## Minimum direct gaps for a set of crystals of three elements

The minimum direct gaps were calculated for 16 crystals of three elements. The method is ωB97X. The program is VASP 6.6.1. Before these calculations, the structures were relaxed with r2SCAN. The column for mean atomic mass follows directly from each formula.

```
crystal	structure	minimum direct gap (eV)	mean atomic mass (u)
NbInO4	P2/c	9.99	45
Al2CS	I-42d	7.31	25
HfSn3O8	C222	9.22	55
AlCuSe2	I-42d	6.79	62
Al2CO	I-42d	8.19	20
Al2TeC	I-42d	5.74	48
KTaO3	cubic perovskite	9.10	54
AgPN2	I-42d	9.34	42
Zr3HfO8	C222	10.88	48
ScNbO4	P2/c	10.31	34
TiRuO3	R3c	5.91	39
TiVO3	R3c	5.97	29
NbGaO4	P2/c	9.89	38
NbAlO4	P2/c	10.02	31
HfTi3O8	C222	8.79	38
LiZnP	half-Heusler	7.12	34
```

Knowing the mean atomic mass does not help to predict the minimum direct gap in this set. Consider NbAlO4 10.02 eV, NbGaO4 9.89 eV, NbInO4 9.99 eV. One element goes down a group from each crystal to the next. The minimum direct gap does not change in one direction.